# Crystals of space group R-3c that contain oxygen: band gap, lattice parameter c, mean nearest-neighbour distance and density

Below are the band gap, lattice parameter c, mean nearest-neighbour distance and density of 10 crystals of space group R-3c that contain oxygen. They come from LDA calculations in GPAW 26.7.0.

| crystal | band gap (eV) | c (Å) | mean nearest-neighbour distance (Å) | density (g/cm³) |
|---|---|---|---|---|
| AlInO3 | 2.3 | 12.73 | 1.9269 | 6.5 |
| MgCO3 | 5.0 | 14.60 | 1.4395 | 3.1 |
| LuBO3 | 5.1 | 15.84 | 1.5398 | 7.1 |
| MgGeO3 | 2.4 | 13.98 | 1.7904 | 4.6 |
| AlBiO3 | 2.5 | 12.82 | 1.9872 | 9.0 |
| MgSiO3 | 3.8 | 14.24 | 1.6843 | 3.3 |
| GaBO3 | 4.2 | 14.07 | 1.4950 | 5.0 |
| Fe2O3 | 0.0 | 13.12 | 1.8519 | 6.5 |
| Al2O3 | 6.3 | 12.93 | 1.8511 | 4.0 |
| AlGaO3 | 2.8 | 12.82 | 1.8613 | 5.3 |

Crystals with a larger lattice parameter c tend to have a smaller mean nearest-neighbour distance. LuBO3 and MgCO3 go against this trend. The lattice parameter c of LuBO3 is larger (15.84 Å against 14.60 Å). Yet its mean nearest-neighbour distance is larger: 1.5398 Å against 1.4395 Å.